Crystals of three elements and their calculated densities of states near the Fermi level

For 9 crystals of three elements the table gives densities of states near the Fermi level. The numbers were calculated with PBEsol, run in GPAW. No calculation is needed for the mean atomic mass, since the formula fixes it.

```
crystal      structure  DOS within 0.2 eV of the Fermi level (states/eV per atom)  mean atomic mass (u)
Ta2NbN3          P-62m                                                      0.127                  82.8
Si4GeC3          P-4m2                                                      0.179                  27.6
Ti3Al4Pt            Pm                                                      0.681                  55.8
TiWB3             Cmcm                                                      0.373                  52.8
TaNbN2              Cm                                                      0.271                  75.5
YAl2Ru3         P6/mmm                                                      1.206                  74.3
NbMoO5            I4mm                                                      0.276                  38.4
ZrRuSi    half-Heusler                                                      1.478                  73.5
CrFeB4           P-6m2                                                      0.478                  25.2
```

ZrRuSi has the highest density of states near the Fermi level in the table, 1.478 states/eV per atom, while Ta2NbN3 has the lowest, 0.127 states/eV per atom. Knowing the density of states near the Fermi level here tells you little about the mean atomic mass. The mean density of states near the Fermi level is 0.225 states/eV per atom for the 3 crystals that contain niobium and 0.733 states/eV per atom for all the others.